**Crystals of space group Pmm2: minimum optical phonon frequency, volume per atom and formation energy**

The table below lists the minimum optical phonon frequency, volume per atom and formation energy of 11 crystals of space group Pmm2, and every value in it was calculated with PET-MAD-S 1.6+D3(BJ) in UPET.

| crystal | min. optical phonon at Γ (cm⁻¹) | volume per atom (Å³) | formation energy (eV/atom) |
|---|---|---|---|
| B4P3N | 281.4 | 10.076 | −0.4233 |
| Al6Sb2As3P | 53.8 | 24.188 | −0.4600 |
| TaReMo2S8 | 30.9 | 18.045 | −1.0479 |
| Cd3HgSe2S2 | 22.2 | 26.826 | −0.6570 |
| Cd2Hg2SeS3 | 18.2 | 26.178 | −0.5402 |
| W3MoTe4Se4 | 13.3 | 23.385 | −0.3813 |
| Cs2Ba2Br3Cl3 | −37.7 | 44.949 | −2.5464 |
| YSc3Ga2N6 | −105.5 | 11.226 | −1.5025 |
| AlB7As8 | −134.3 | 18.954 | 0.3082 |
| YAl2InN4 | −244.9 | 10.864 | −1.1011 |
| B8AsPN6 | −248.3 | 11.048 | −0.4446 |

Sorting the table by formation energy leaves the values of volume per atom in no recognisable order, so the two appear unrelated in this set. It can also help to split the table into groups. The 3 crystals that contain boron have a mean formation energy of −0.1866 eV/atom, while the rest have a mean of −1.0295 eV/atom.

Before moving on, check the sign of every phonon frequency in the table. A negative entry is the usual way of writing an imaginary frequency, and such a frequency means the structure is not stable in this form.